### Formation energy, volume per atom and density of crystals that contain magnesium

Each of the 7 crystals that contain magnesium in this table has its formation energy, volume per atom and density given, calculated with revPBE+D3(BJ) in Quantum ESPRESSO.

```
crystal     structure  formation energy (eV/atom)  volume per atom (Å³)  density (g/cm³)
MgO         rock salt                      -2.829                 9.234              3.6
MgHgS2            R3m                      -0.872                23.647              5.1
Mg2Sb    antifluorite                      -0.089                25.408              3.7
Mg2Ge    antifluorite                      -0.284                20.657              3.2
Mg2Pb    antifluorite                      -0.014                25.640              5.5
Mg2Si    antifluorite                      -0.158                20.079              2.1
Mg2SeS           P3m1                      -1.371                23.577              2.8
```

- Crystals with a larger volume per atom mostly have a higher density too.
- MgO and Mg2SeS are one counterexample. The volume per atom of Mg2SeS (23.577 Å³) is larger than that of MgO (9.234 Å³), but the density of Mg2SeS (2.8 g/cm³) is lower than that of MgO (3.6 g/cm³).
- For reference: density equals mean atomic mass over volume per atom, and with u and Å³ a factor of 1.6605 converts the result to g/cm³.
- Same volume per atom within a small margin, 23.647 Å³ for MgHgS2 and 23.577 Å³ for Mg2SeS, but a clear gap in density: 5.1 g/cm³ and 2.8 g/cm³.